# Crystals that contain silicon and their volume per atom and density of states near the Fermi level

Below are volume per atom and density of states near the Fermi level of 12 crystals that contain silicon, calculated with HISS using the unnamed plane-wave code.

```
crystal       structure  volume per atom (Å³)  DOS within 0.2 eV of the Fermi level (states/eV per atom)
Cd2Si      antifluorite                 21.95                                                       0.14
SiSnP2            I-42d                 21.34                                                       0.04
HfTaSi             Fmmm                 16.97                                                       0.43
Zn2Si      antifluorite                 16.91                                                       0.15
Pd4SiGe          P4/mmm                 15.70                                                       0.22
Ti2W2SiGe          P4mm                 15.56                                                       0.46
HfTiSi3Ge            C2                 15.21                                                       0.26
PtSi               Pnma                 14.75                                                       0.17
Ru4SiGe          P4/mmm                 14.62                                                       0.80
Mo3Si             Pm-3n                 14.20                                                       0.34
WSi2             I4/mmm                 13.19                                                       0.05
VSi2               Fddd                 12.17                                                       0.21
```

Density of states near the Fermi level ranges from 0.04 states/eV per atom for SiSnP2 up to 0.80 states/eV per atom for Ru4SiGe. No clear trend links volume per atom to density of states near the Fermi level in this set. Split by whether they contain germanium, the crystals differ in mean density of states near the Fermi level: 0.43 states/eV per atom for those 4, 0.19 states/eV per atom for the others. Close in volume per atom, at 14.75 Å³ and 14.62 Å³, the crystals PtSi and Ru4SiGe are far apart in density of states near the Fermi level, at 0.17 states/eV per atom and 0.80 states/eV per atom.